Oxygen vacancies, computed outward shift of the neighbours and maximum shift of a host atom

This table holds calculated outward shift of the neighbours and maximum shift of a host atom for 17 oxygen vacancies. The calculations used MACE-MPA-0 as implemented in MACE 0.3.16.

\begin{tabular}{lrrrr}
\hline
crystal & crystal structure & defect & mean outward shift of neighbours (Å) & max. shift of a host atom (Å) \\
\hline
Ta2O5 & Cm & O vacancy (site 8 of 11), cell of 41 atoms & 0.181 & 0.6 \\
LaYHf2O7 & Imma & O vacancy (site 3 of 4), cell of 43 atoms & 0.079 & 0.2 \\
K3NdP2O8 & P2\_1/m & O vacancy (site 3 of 6), cell of 27 atoms & -0.195 & 0.2 \\
HfSiO4 & Cmmm & O vacancy (next to 1 Si), cell of 23 atoms & 0.145 & 0.1 \\
SrTaNO2 & C2/m & O vacancy (site 4 of 4), cell of 39 atoms & -0.001 & 0.2 \\
MgHfO3 & R3c & O vacancy, cell of 39 atoms & 0.079 & 0.1 \\
BiSbO4 & Cmmm & O vacancy (2-fold site), cell of 23 atoms & 0.097 & 0.4 \\
TiSi2GeO8 & Immm & O vacancy (next to 2 Si and 1 Ti), cell of 35 atoms & 0.255 & 0.4 \\
ZrHf2TiO8 & Pm & O vacancy (next to 1 Ti), cell of 23 atoms & 0.204 & 0.3 \\
Hf2CO & R-3m & O vacancy, cell of 27 atoms & -0.056 & 0.1 \\
LiTaO3 & R3c & O vacancy, cell of 39 atoms & 0.129 & 0.2 \\
AlIn2Cu3O6 & C2/m & O vacancy (next to 2 Al, 1 Cu and 1 In), cell of 35 atoms & 0.001 & 0.6 \\
CaGa4O7 & C2/c & O vacancy (site 4 of 4), cell of 23 atoms & -0.204 & 0.2 \\
CaPt3O4 & Pm-3n & O vacancy, cell of 31 atoms & -0.333 & 0.3 \\
Ba2LaTlCu2O7 & Pmm2 & O vacancy (site 1 of 4), cell of 25 atoms & 0.041 & 0.2 \\
Ba2TiSnO6 & Amm2 & O vacancy (next to 2 Sn), cell of 29 atoms & 0.006 & 0.2 \\
SrTiO3 & cubic perovskite & O vacancy, cell of 39 atoms & 0.102 & 0.1 \\
\hline
\end{tabular}

The O vacancy in CaPt3O4 sits at the bottom in outward shift of the neighbours with −0.333 Å. The O vacancy in TiSi2GeO8 sits at the top with 0.255 Å. No trend links the maximum shift of a host atom to the outward shift of the neighbours among the listed crystals.